**Elastic constant C33, elastic constant C44 and mean nearest-neighbour distance in a set of crystals of space group R3m**

Listed here are 10 crystals of space group R3m with their elastic constant C33, elastic constant C44 and mean nearest-neighbour distance, calculated at the PBE level using VASP 6.6.1.

```
crystal	C33 (GPa)	C44 (GPa)	mean nearest-neighbour distance (Å)
SrTiO3	234.03	38.54	2.058
Si6SnC	180.39	53.12	2.178
Al3Ga2AsP4	156.55	41.40	2.392
Ga2AsP	144.83	40.59	2.412
AlGa2In2P5	143.15	34.84	2.427
Zn2TeS	105.11	22.35	2.441
MgAlGaSe4	47.27	10.46	2.502
MnCdSe2	73.16	12.57	2.581
HgCdSe2	71.03	12.37	2.696
NaSbSeS	56.13	21.02	2.855
```

The mean nearest-neighbour distance ranges from 2.058 Å for SrTiO3 to 2.855 Å for NaSbSeS. The table shows a general trend of lower elastic constants C33 in crystals with larger mean nearest-neighbour distances. HgCdSe2 does not fit this tendency: its mean nearest-neighbour distance is larger than that of MgAlGaSe4 (2.696 Å against 2.502 Å), yet its elastic constant C33 is higher (71.03 GPa against 47.27 GPa).